For 11 point defects in crystals that contain niobium, we calculated the distance to the site's neighbours and change in volume per atom. The calculations used PET-OMAD-S and were carried out in UPET 0.3.1.

| crystal | crystal structure | defect | mean distance to neighbours (Å) | change in volume (%) |
|---|---|---|---|---|
| Nb3Pb | Pm-3n | Ag-doped, cell of 32 atoms | 2.911 | −0.84 |
| NbC | rock salt | N-doped, cell of 54 atoms | 2.293 | −0.09 |
| NaLiTaNbO6 | R3 | Pb-doped, cell of 40 atoms | 2.527 | 2.73 |
| Nb | bcc | 6.25% Ba | 2.965 | 3.83 |
| NbN | NiAs type | 5.56% Ta | 2.181 | −0.01 |
| TiTaNbC3 | P-3m1 | 25% Sc | 2.276 | 0.73 |
| Nb3Ga2 | P4/mbm | Ta-doped, cell of 30 atoms | 2.707 | −0.07 |
| Nb3Ga | Pm-3n | 12.5% Al | 2.866 | 0.16 |
| NbReSi | P-62m | 16.7% Ge | 2.488 | 1.20 |
| TaNb2N3 | Pmn2_1 | 16.7% S | 2.377 | 7.16 |
| NbMo3CN3 | P3m1 | Se-doped, cell of 32 atoms | 2.391 | 4.30 |

Knowing the change in volume per atom of a crystal here says little about its distance to the site's neighbours. TaNb2N3 with 16.7% S has the largest change in volume per atom in the table. The smallest belongs to Ag-doped Nb3Pb.